**Crystals that contain nitrogen: density of states near the Fermi level, elastic constant C12 and mean nearest-neighbour distance**

Calculated density of states near the Fermi level, elastic constant C12 and mean nearest-neighbour distance are tabulated for 16 crystals that contain nitrogen. Calculations were done with r2SCAN in the unnamed plane-wave code.

```
crystal    structure  DOS within 0.2 eV of the Fermi level (states/eV per atom)  C12 (GPa)  mean nearest-neighbour distance (Å)
Cr2N           P-31m                                                       0.97        166                               1.9070
Ga2PN           P3m1                                                       0.06         81                               2.0668
Ta2Mo2CN       I-4m2                                                       0.43        123                               2.1093
Ti2NbCN2      I4/mmm                                                       0.34        213                               2.1285
TaMoN           P3m1                                                       0.59        158                               2.1395
HfTi2TaN4      I-4m2                                                       0.42        123                               2.1582
Ta2VN3         P-6m2                                                       0.05        198                               2.1605
NbMo3N4        P-6m2                                                       0.33        194                               2.1695
MoN          WC type                                                       0.53        186                               2.1789
Ta2MoN3        P-6m2                                                       0.37        183                               2.2069
ZrNb3N4        P-6m2                                                       0.22        195                               2.2130
Hf3MoN4        P-6m2                                                       0.48        173                               2.2251
Hf2TiCN2       P-3m1                                                       0.33        138                               2.2252
Li5HfAs2N     P4/mmm                                                       0.07         33                               2.2403
Hf2TaC2N        P3m1                                                       0.25        148                               2.2423
Zr2HfNbN4      I-4m2                                                       0.38        122                               2.2487
```

The elastic constant C12 and the mean nearest-neighbour distance appear unrelated here. At 213 GPa, the elastic constant C12 of Ti2NbCN2 is the highest in the table. The lowest is that of Li5HfAs2N, at 33 GPa. The mean elastic constant C12 is 123 GPa for the 6 crystals that contain hafnium and 170 GPa for all others.